We worked through 10 crystals of space group Cmc2_1 in Quantum ESPRESSO 7.5, computing the formation energy, band gap and maximum zone-centre phonon frequency without LO shift of each with PBEsol, and the results went into the table below. We kept in mind that PBEsol usually gives band gaps smaller than those measured.

```
crystal	formation energy (eV/atom)	band gap (eV)	max. phonon at Γ, no LO shift (cm⁻¹)
Cs2Se3	-0.8432	0.7	241.75
Na2SiO3	-2.3964	4.0	999.79
Si2As2O	-0.6915	1.0	848.37
Ba2PbAs2	-0.8545	0.2	166.08
LiSi2N3	-1.2889	5.0	1059.56
HfSi2C3	-0.1985	0.0	849.35
Ti2N2O	-1.9055	2.1	870.53
CsLaCdN2	-0.3447	0.7	500.75
Al2O3	-2.9753	4.2	1031.35
Si2SnC3	0.0871	2.4	827.24
```

Looking down the maximum zone-centre phonon frequency without LO shift column, LiSi2N3 came out on top with 1059.56 cm⁻¹, while Ba2PbAs2 was at the other end with 166.08 cm⁻¹. When we lined up maximum zone-centre phonon frequency without LO shift against band gap, the crystals with a higher maximum zone-centre phonon frequency without LO shift mostly had a larger band gap too, though not in every case.

One exception was HfSi2C3 against Cs2Se3. HfSi2C3 had the higher maximum zone-centre phonon frequency without LO shift (849.35 cm⁻¹ against 241.75 cm⁻¹), yet its band gap was smaller, 0.0 eV against 0.7 eV. We grouped together the 5 crystals that contain silicon. Their maximum zone-centre phonon frequency without LO shift averaged 916.86 cm⁻¹, while the other crystals averaged 562.09 cm⁻¹.